Below are minimum direct gap and electron affinity for 9 films with (11-20) faces that contain antimony. They come from calculations with PBE, carried out in VASP.

| crystal | crystal structure | film | minimum direct gap (eV) | electron affinity (eV) |
|---|---|---|---|---|
| In2B2SbP3(11-20) | – | 7 Å, Sb at the surface | 0.6 | 4.2 |
| GaIn2Sb2As(11-20) | P3m1 | 4.5 Å | 1.4 | 3.8 |
| GaIn2SbAs2(11-20) | P3m1 | 4.4 Å | 1.5 | 3.7 |
| AlIn4Sb3N2(11-20) | R3m | 4.1 Å | 1.1 | 3.9 |
| GaIn4Sb5(11-20) | R3m | 7.0 Å | 0.6 | 4.3 |
| NaSbSeS(11-20) | R3m | 6.1 Å | 0.8 | 4.0 |
| Ga2BiSb(11-20) | R3m | 8.9 Å | 0.4 | 4.0 |
| InBSbP(11-20) | P3m1 | 7.9 Å | 1.0 | 3.9 |
| InAlSb2(11-20) | P3m1 | 4.5 Å | 1.5 | 3.7 |

On the whole, the minimum direct gap falls as the electron affinity rises: where the electron affinity is larger, the minimum direct gap is mostly smaller. Compare In2B2SbP3(11-20) and Ga2BiSb(11-20): electron affinity 4.2 eV and 4.0 eV, minimum direct gap 0.6 eV and 0.4 eV. Here the crystal with the larger electron affinity has the larger minimum direct gap, against the trend.